Table of calculated gap between filled and empty levels and defect formation energy for selenium vacancies

For 7 selenium vacancies, the gap between filled and empty levels and defect formation energy were calculated with rev-vdW-DF2. The calculations were performed with VASP, and the results are collected in the table.

| crystal | crystal structure | defect | gap between filled and empty levels (eV) | defect formation energy (eV) |
|---|---|---|---|---|
| W2Te3Se | P3m1 | Se vacancy, cell of 23 atoms | 0.41 | 3.6 |
| WMoTe3Se | P3m1 | Se vacancy, cell of 23 atoms | 0.00 | 3.5 |
| WMoTe2Se2 | P-6m2 | Se vacancy, −0.75% biaxial strain in the (0001) plane, cell of 23 atoms | 0.02 | 3.3 |
| ZrSeS | P3m1 | Se vacancy, cell of 26 atoms | 0.00 | 3.0 |
| WMoSe3S | P3m1 | Se vacancy (site 2 of 3), cell of 23 atoms | 0.62 | 2.9 |
| MoSe2 | P6_3/mmc | Se vacancy, +3.6% biaxial strain in the (0001) plane, cell of 23 atoms | 0.03 | 2.4 |
| SnSe2 | CdI2 type | Se vacancy, cell of 26 atoms | 0.00 | 1.3 |

- With 3.6 eV, the Se vacancy in W2Te3Se has the highest defect formation energy of all crystals in the table, whereas the defect formation energy of the Se vacancy in SnSe2 is lowest, at 1.3 eV.
- A systematic dependence of the gap between filled and empty levels on the defect formation energy cannot be identified from these data.
- The 4 crystals that contain tungsten have a mean defect formation energy of 3.3 eV, whereas the mean for the remaining crystals is 2.2 eV.